# Results for crystals of space group C2: minimum direct gaps

The table gives minimum direct gaps for 9 crystals of space group C2, calculated with HSE06@PBE in GPAW. Before these calculations, each structure was relaxed using PBE+D3(BJ). The column of mean atomic mass needs no calculation, only the formula.

| crystal | mean atomic mass (u) | minimum direct gap (eV) |
|---|---|---|
| Bi4S3O3 | 98.0 | 2.01 |
| AlB5Sb3N3 | 40.7 | 1.45 |
| As4S3O3 | 44.4 | 3.25 |
| ZnHg2S3 | 93.8 | 2.20 |
| NbIBrO | 78.9 | 1.81 |
| InB5Sb3N3 | 48.0 | 1.03 |
| InPTe2S2 | 77.5 | 1.03 |
| Hg3SeS2 | 124.1 | 1.58 |
| SiGeAs2Cl2 | 53.6 | 1.79 |

The 3 crystals that contain oxygen have a mean minimum direct gap of 2.36 eV. The others average 1.51 eV. Knowing the mean atomic mass of a crystal in this table says little about its minimum direct gap.